Lattice parameter a, minimum direct gap and lattice parameter b of crystals of space group Amm2 that contain oxygen

We start with a table of 7 crystals of space group Amm2 that contain oxygen. Its columns show the lattice parameter a, minimum direct gap and lattice parameter b, each calculated with VASP at the TPSS level.

| crystal | a (Å) | minimum direct gap (eV) | b (Å) |
|---|---|---|---|
| BaCaHf2O6 | 8.256 | 4.16 | 5.830 |
| BaCaZr2O6 | 8.321 | 3.83 | 5.878 |
| Ba2HfTiO6 | 8.130 | 2.79 | 5.831 |
| Ba2TiSnO6 | 8.117 | 2.63 | 5.796 |
| ScNbPb2O6 | 8.126 | 2.54 | 5.831 |
| BaCaTi2O6 | 7.855 | 2.32 | 5.585 |
| Ba2TiPbO6 | 8.203 | 1.20 | 5.978 |

The lattice parameter a ranges from 7.855 Å for BaCaTi2O6 up to 8.321 Å for BaCaZr2O6. In most cases, a crystal whose lattice parameter b is larger also has a larger lattice parameter a. Not every pair follows this. The lattice parameter a of Ba2HfTiO6 (8.130 Å) is smaller than that of BaCaHf2O6 (8.256 Å), even though Ba2HfTiO6 has a larger lattice parameter b, 5.831 Å against 5.830 Å. If we pick out the 4 crystals that contain titanium, their average lattice parameter a is 8.076 Å. For the others, it is 8.234 Å.